Outward shift of the neighbours and defect formation energy calculated for point defects in crystals that contain phosphorus

Calculated values of outward shift of the neighbours and defect formation energy are given below for 13 point defects in crystals that contain phosphorus. All were obtained with PET-OMAD-S+D3(BJ) using UPET.

```
crystal      crystal structure                                                                               defect  mean outward shift of neighbours (Å)  defect formation energy (eV)
Al2In3As2P3                 Cm                                           In vacancy (site 1 of 3), cell of 29 atoms                                 −0.48                         3.526
Ga4As3P                   Amm2  As vacancy (site 1 of 2), −1.5% biaxial strain in the (001) plane, cell of 47 atoms                                 −0.37                         2.765
Al4SbAs2P                   Pm                                 Al vacancy (next to 3 As and 1 Sb), cell of 31 atoms                                 −0.34                         2.664
AlGa2AsP2                 P3m1                                                         As vacancy, cell of 23 atoms                                 −0.25                         2.961
CuP2                    P2_1/c                                            P vacancy (5-fold site), cell of 23 atoms                                 −0.15                         2.405
Al4SbP3                     Cm                                     P-on-Al antisite (site 4 of 4), cell of 32 atoms                                 −0.05                         2.689
Ca3Ag3AsP2               P-62m                                                         Ca vacancy, cell of 26 atoms                                 −0.04                         3.975
TaNbP2                      Pc                                                  Ta-on-Nb antisite, cell of 32 atoms                                  0.00                         0.108
AlGa6P4N3                  R3m                                    Al-on-Ga antisite (site 2 of 6), cell of 42 atoms                                  0.01                        −0.199
Ga2AsP                     R3m                                                   As-on-P antisite, cell of 28 atoms                                  0.07                         0.190
In3SbP2                  I-4m2                                                   Sb-on-P antisite, cell of 30 atoms                                  0.21                         0.368
Cu3PSe4                 Pmn2_1                                           Se vacancy (site 3 of 3), cell of 31 atoms                                  0.30                         2.048
Al6As3PN2                 P31m                                                    P-on-N antisite, cell of 36 atoms                                  0.33                         1.015
```

- The highest defect formation energy in the table is found for the Ca vacancy in Ca3Ag3AsP2 (3.975 eV), the lowest for the Al-on-Ga antisite in AlGa6P4N3 (−0.199 eV).
- Where the defect formation energy is higher, the outward shift of the neighbours is, as a rule, smaller.
- This tendency is not followed by the Ca vacancy in Ca3Ag3AsP2 and the Al vacancy in Al4SbAs2P. Although the Ca vacancy in Ca3Ag3AsP2 has the higher defect formation energy (3.975 eV against 2.664 eV), its outward shift of the neighbours is larger (−0.04 Å against −0.34 Å).
- For the Se vacancy in Cu3PSe4 relative to the Ta-on-Nb antisite in TaNbP2, too, the tendency is not observed. With 2.048 eV against 0.108 eV, the defect formation energy of the Se vacancy in Cu3PSe4 is higher, whereas its outward shift of the neighbours of 0.30 Å is larger than the value of 0.00 Å found for the Ta-on-Nb antisite in TaNbP2.

The defects are taken as neutral, and their energies refer to atoms exchanged with the pure elements.